# Table of net spin moment per atom and maximum atomic orbital moment for crystals that contain oxygen

The net spin moment per atom and maximum atomic orbital moment listed here for 8 crystals that contain oxygen are calculated values (PBEsol+SOC, VASP 6.6.1). All crystal structures had been relaxed with HSE06 before these calculations. Unlike the other columns, the mean atomic mass is fixed by the formula alone.

```
crystal,structure,net moment per atom (μB),max. orbital moment of an atom (μB),mean atomic mass (u)
Ba2GaFe3O8,P3,1.1,0.019,46
Ba2LaRuO6,R-3,0.3,0.032,61
MnSnO3,R-3,1.0,0.000,44
Ba2LuRuO6,Fm-3m,0.3,0.044,65
Ba2Al3FeO8,P3,0.4,0.015,39
Ba2LaRuO6,P-1,0.3,0.030,61
SrMnWO6,P312,0.3,0.023,47
Lu2NiO4,I4/mmm,0.0,0.065,68
```

Of all entries, Ba2GaFe3O8 reaches the largest net spin moment per atom, 1.1 μB, while Lu2NiO4 has the smallest net spin moment per atom, 0.0 μB. A larger net spin moment per atom generally goes with a smaller maximum atomic orbital moment here, though not in every case. Not every pair fits. Although the net spin moment per atom of Ba2GaFe3O8 is larger than that of MnSnO3 (1.1 μB, 1.0 μB), its maximum atomic orbital moment, 0.019 μB, is larger than the 0.000 μB of MnSnO3.